We calculate the net spin moment per atom, density and volume per atom of 12 crystals that contain vanadium with optB88-vdW, using SIESTA, and collect the results in the table below. The column with the mean atomic mass follows from the formula and does not depend on the calculations.

\begin{tabular}{lrrrrr}
\hline
crystal & structure & mean atomic mass (u) & net moment per atom (μB) & density (g/cm³) & volume per atom (Å³) \\
\hline
Ba3VRhO7 & I4mm & 56.49 & 0.000 & 6.493 & 14.45 \\
ZrVTe2S2 & P-6m2 & 76.91 & 0.113 & 5.530 & 23.09 \\
VMoS4 & P-6m2 & 45.86 & 0.121 & 4.223 & 18.03 \\
Zr5VN6 & C2/m & 49.26 & 0.145 & 6.925 & 11.81 \\
VCrSe2S2 & P3m1 & 54.17 & 0.146 & 4.781 & 18.81 \\
VMoSe4 & P-6m2 & 77.13 & 0.148 & 6.041 & 21.20 \\
ScV2IN2 & P-6m2 & 50.29 & 0.157 & 5.789 & 14.43 \\
V2AgSbO6 & R3 & 42.75 & 0.200 & 5.489 & 12.93 \\
TiTaNbVO8 & Pmm2 & 41.72 & 0.210 & 3.796 & 18.25 \\
MgV2ZnF10 & C2 & 27.25 & 0.286 & 3.597 & 12.58 \\
TaNbV2O8 & C2/m & 41.98 & 0.321 & 6.266 & 11.12 \\
VBr3 & R-3 & 72.66 & 0.500 & 4.539 & 26.58 \\
\hline
\end{tabular}

In general, a higher mean atomic mass goes with a larger volume per atom in this table. Zr5VN6 and TiTaNbVO8 go against the tendency. The mean atomic mass of Zr5VN6 is higher (49.26 u, compared with 41.72 u), and still its volume per atom is smaller: 11.81 Å³ compared with 18.25 Å³. You find a further exception in VMoSe4 and VBr3. Although VMoSe4 has the higher mean atomic mass, 77.13 u compared with 72.66 u for VBr3, its volume per atom of 21.20 Å³ is smaller than the 26.58 Å³ of VBr3.